Distance to the site's neighbours and change in volume per atom of point defects in crystals that contain silicon

This table holds 9 point defects in crystals that contain silicon. Each row gives the distance to the site's neighbours and change in volume per atom, calculated with SevenNet-l3i5 in SevenNet.

| crystal | crystal structure | defect | mean distance to neighbours (Å) | change in volume (%) |
|---|---|---|---|---|
| SnSiO4 | P2 | 8.33% N | 1.7413 | -4.4 |
| Si2Ge3Sn | I-4m2 | P-doped, +1% biaxial strain in the (001) plane, cell of 30 atoms | 2.4837 | -0.4 |
| W2SiGeO8 | Cmmm | 12.5% N | 1.7785 | 0.0 |
| SiGe3O8 | Immm | 16.7% B | 1.9906 | -0.1 |
| CrSi2 | I4/mmm | Re-doped, cell of 27 atoms | 2.5520 | 1.5 |
| Si5GeN8 | Pm | 6.25% O | 1.8570 | 0.2 |
| HfPtSi | Pnma | Ag-doped, cell of 24 atoms | 2.5740 | 0.7 |
| TaSi2 | P6_222 | 11.1% Hf | 2.7494 | 1.0 |
| Si4Ge3Sn | Pm | 8.33% Bi | 2.7195 | 2.3 |

The change in volume per atom and the distance to the site's neighbours tend to rise together. A larger change in volume per atom usually goes with a larger distance to the site's neighbours. An exception is W2SiGeO8 with 12.5% N against P-doped Si2Ge3Sn: W2SiGeO8 with 12.5% N has the larger change in volume per atom of the two (0.0 % against -0.4 %), yet its distance to the site's neighbours of 1.7785 Å is smaller than that of P-doped Si2Ge3Sn (2.4837 Å). TaSi2 with 11.1% Hf has the largest distance to the site's neighbours in the table, at 2.7494 Å. SnSiO4 with 8.33% N has the smallest, at 1.7413 Å. The mean distance to the site's neighbours is 1.8368 Å for the 3 crystals that contain oxygen and 2.4893 Å for all others.